**Calculated energy above the bulk and mean nearest-neighbour distance of single layers**

This table collects calculated energy above the bulk and mean nearest-neighbour distance for 6 single layers, obtained with PET-OMAD-S+D3(BJ) as implemented in UPET.

| crystal | energy above the bulk (J/m²) | mean nearest-neighbour distance (Å) |
|---|---|---|
| WMo2Se4S2 | 0.872 | 2.4505 |
| ZrTiSeS5 | 0.642 | 2.3274 |
| BiSbTeSe2 | 0.688 | 2.8495 |
| BiSb3Te3Se3 | 0.705 | 2.8318 |
| Mo3Se2S4 | 0.888 | 2.4075 |
| HfS2 | 0.650 | 2.5233 |

For energy above the bulk, the extremes are Mo3Se2S4 with 0.888 J/m² and ZrTiSeS5 with 0.642 J/m². In this set of crystals, the energy above the bulk does not follow the mean nearest-neighbour distance in any clear way.